Tblite calculations with GFN1-xTB gave the maximum shift of a host atom and outward shift of the neighbours of the 17 indium vacancies in crystals that contain phosphorus set out in the table.

| crystal | crystal structure | defect | max. shift of a host atom (Å) | mean outward shift of neighbours (Å) |
|---|---|---|---|---|
| In2AsP | Pmm2 | In vacancy (site 6 of 6), cell of 23 atoms | 1.07 | −1.038 |
| In4SbP3 | Amm2 | In vacancy (next to 3 P and 1 Sb), cell of 31 atoms | 2.23 | −0.732 |
| Al2In2As3P | R3m | In vacancy (next to 1 As and 3 P), cell of 31 atoms | 0.72 | −0.336 |
| In3As2P | P3m1 | In vacancy (next to 3 As and 1 P), cell of 23 atoms | 0.34 | −0.315 |
| AlInP2 | P-4m2 | In vacancy, −1% biaxial strain in the (001) plane, cell of 31 atoms | 0.26 | −0.224 |
| In6As5P | Cm | In vacancy (site 6 of 6), cell of 23 atoms | 0.31 | −0.221 |
| In4SbAsP2 | Amm2 | In vacancy (next to 2 As and 2 P), cell of 31 atoms | 0.71 | −0.212 |
| AlGaInP3 | P3m1 | In vacancy, cell of 23 atoms | 0.22 | −0.191 |
| AlIn2P3 | P3m1 | In vacancy (site 2 of 2), cell of 23 atoms | 0.18 | −0.169 |
| Ga2InAsP2 | Cm | In vacancy, cell of 35 atoms | 0.19 | −0.158 |
| AlGa4In3P8 | Pm | In vacancy (site 1 of 3), cell of 31 atoms | 0.21 | −0.131 |
| GaIn2P3 | P3m1 | In vacancy (site 1 of 2), cell of 23 atoms | 0.14 | −0.119 |
| GaIn5P6 | P3m1 | In vacancy (site 3 of 5), cell of 35 atoms | 0.14 | −0.104 |
| In5AsP4 | Cm | In vacancy (site 4 of 5), cell of 29 atoms | 0.12 | −0.075 |
| In3AsP2 | P3m1 | In vacancy (next to 4 P), cell of 23 atoms | 0.09 | −0.069 |
| In6SbAsP4 | C222 | In vacancy (next to 4 P), cell of 23 atoms | 0.15 | 0.045 |
| InP | rock salt | In vacancy, cell of 31 atoms | 0.06 | 0.061 |

There is a general tendency in the table for a larger outward shift of the neighbours to go with a smaller maximum shift of a host atom, although it does not hold for every pair. It does not hold for the In vacancy in In4SbAsP2 against the In vacancy in AlInP2: outward shift of the neighbours −0.212 Å against −0.224 Å, but maximum shift of a host atom 0.71 Å against 0.26 Å, so the maximum shift of a host atom of the In vacancy in In4SbAsP2 is larger. The In vacancy in AlGa4In3P8 and the In vacancy in AlIn2P3 also break the pattern. Although the In vacancy in AlGa4In3P8 has a larger outward shift of the neighbours than the In vacancy in AlIn2P3 (−0.131 Å and −0.169 Å respectively), its maximum shift of a host atom is larger: 0.21 Å, compared with 0.18 Å. Splitting the table, the 3 crystals that contain antimony average 1.03 Å in maximum shift of a host atom, and the rest average 0.29 Å.